### Calculation of electron affinity, ionisation energy and minimum direct gap for films that contain cadmium

The table lists the electron affinity, ionisation energy and minimum direct gap of 13 films that contain cadmium, as calculated at the HSE06@PBE level with GPAW 26.7.0. Structural relaxation had been performed with PBE before the calculations reported here.

| crystal | crystal structure | film | electron affinity (eV) | ionisation energy (eV) | minimum direct gap (eV) |
|---|---|---|---|---|---|
| Cd5Te3Se2(110) | – | 12 Å, Se at the surface | 4.26 | 5.83 | 1.57 |
| Cd2HgTe3(100) | I-4m2 | 9.4 Å | 3.96 | 5.61 | 1.64 |
| Cd3Te2S(100) | I-4m2 | 9.1 Å | 3.99 | 5.82 | 1.82 |
| Cd3TeSeS(010) | Imm2 | 6.6 Å | 3.95 | 5.86 | 1.91 |
| CdSe(110) | zinc blende | 8.8 Å | 4.23 | 6.29 | 2.06 |
| CdTe(110) | zinc blende | 7.0 Å | 3.61 | 5.72 | 2.11 |
| ZnCd2Te3(11-20) | P3m1 | 9.2 Å | 3.64 | 5.76 | 2.12 |
| ZnCdTe2(11-20) | R3m | 6.8 Å | 3.49 | 5.74 | 2.25 |
| CdPbTeSe(11-20) | R3m | 8.7 Å | 3.24 | 5.49 | 2.39 |
| Cd2HgSeS2(11-20) | P3m1 | 4.3 Å | 3.87 | 6.39 | 2.52 |
| ZnCdSeS(11-20) | R3m | 6.1 Å | 3.81 | 6.47 | 2.65 |
| MgCdSe2(10-10) | P6_3mc | 3.7 Å | 3.39 | 6.45 | 3.06 |
| MgCd2SeS2(11-20) | P3m1 | 4.2 Å | 3.52 | 6.83 | 3.30 |

A larger minimum direct gap is, in most cases, accompanied by a smaller electron affinity. Cd2HgSeS2(11-20) goes against this: its minimum direct gap is larger than that of CdTe(110) (2.52 eV against 2.11 eV), yet its electron affinity is larger (3.87 eV against 3.61 eV). A further exception is observed for ZnCdSeS(11-20) and ZnCdTe2(11-20): the minimum direct gap of ZnCdSeS(11-20) is larger (2.65 eV against 2.25 eV), but its electron affinity is larger than that of ZnCdTe2(11-20) (3.81 eV against 3.49 eV).